Below you find the estimated Vickers hardness and elastic constant C12 for 10 crystals of two elements. The numbers are calculated values. We used PET-MAD-S 1.6 in UPET.

| crystal | structure | estimated Vickers hardness (GPa) | C12 (GPa) |
|---|---|---|---|
| InAs | zinc blende | 3.5 | 45.51 |
| GaSb | zinc blende | 4.3 | 35.79 |
| InP | zinc blende | 4.5 | 52.10 |
| InN | zinc blende | 8.0 | 120.42 |
| SiGe | R3 | 8.1 | 35.93 |
| Si9C | R3m | 9.1 | 58.39 |
| Si7C | I-42m | 10.9 | 70.16 |
| SnC | zinc blende | 12.8 | 99.52 |
| GaN | zinc blende | 16.6 | 147.09 |
| Si3N4 | I-43d | 23.3 | 197.89 |

In most cases a higher elastic constant C12 goes with a higher estimated Vickers hardness. Compare InP with SiGe. The elastic constant C12 is 52.10 GPa for InP and 35.93 GPa for SiGe. By the tendency, you would expect the opposite of what we find: the estimated Vickers hardness of InP is lower, 4.5 GPa against 8.1 GPa.